# Computed mean nearest-neighbour distance and work function for films with (100) faces

For 9 films with (100) faces, the mean nearest-neighbour distance and work function were calculated with PBE using VASP 6.6.1 and are given below.

| crystal | crystal structure | film | mean nearest-neighbour distance (Å) | work function (eV) |
|---|---|---|---|---|
| Sc2Al3GaN6(100) | C2/m | 4.5 Å | 2.01 | 3.41 |
| HfNi2Si2(100) | I4/mmm | 7.5 Å | 2.36 | 4.67 |
| RuAs2(100) | Pnnm | 8.2 Å | 2.42 | 4.79 |
| PdSe2(100) | Pa-3 | 6.2 Å | 2.49 | 5.12 |
| TiPtSi2(100) | Pmn2_1 | 6.1 Å | 2.51 | 4.56 |
| IrTe2(100) | – | 10 Å, Te at the surface | 2.61 | 4.72 |
| TiAl2(100) | Cmmm | 11.8 Å | 2.75 | 4.21 |
| AlSb(100) | I-4m2 | 10.9 Å | 2.89 | 4.17 |
| SnBi(100) | – | 9 Å, Sn at the surface | 3.12 | 4.20 |

The work function ranges from 3.41 eV for Sc2Al3GaN6(100) to 5.12 eV for PdSe2(100). For these crystals, the work function and the mean nearest-neighbour distance appear unrelated.